**Minimum direct gap and mean nearest-neighbour distance of sheets that contain sulfur**

For 16 sheets that contain sulfur, the table gives the minimum direct gap and mean nearest-neighbour distance as calculated with PBE+D4 in CP2K.

```
crystal	form	minimum direct gap (eV)	mean nearest-neighbour distance (Å)
Bi4Te2Se3S	2 layers	0.5	2.94
Bi2Sb2Te2SeS3	single layer	0.7	2.81
Bi2As2Te2SeS3	single layer	0.8	2.70
Bi2S3	single layer	1.6	2.68
InBi2SbS6	single layer	1.4	2.67
In4TeSe2S	single layer	1.3	2.65
Ga2Bi2Te2SeS3	single layer	0.5	2.64
In2SeS	single layer	1.8	2.60
InS	single layer	1.9	2.54
GaInSeS	single layer	1.3	2.52
In2S3	single layer	1.8	2.50
Ga4TeSe2S	single layer	1.4	2.45
Al4TeSe2S	single layer	1.5	2.44
Ga2SeS	single layer	2.3	2.41
Al2SeS	single layer	2.7	2.38
GaS	2 layers	2.2	2.34
```

Averaged over the 7 crystals that contain tellurium, the minimum direct gap is 1.0 eV. Averaged over the others, it is 1.9 eV. In most cases, a crystal whose mean nearest-neighbour distance is larger has a smaller minimum direct gap. Compare Bi2S3 with GaInSeS: the mean nearest-neighbour distance is 2.68 Å and 2.52 Å, so Bi2S3 has the larger mean nearest-neighbour distance. The minimum direct gap of Bi2S3 (1.6 eV) is nevertheless larger than that of GaInSeS (1.3 eV).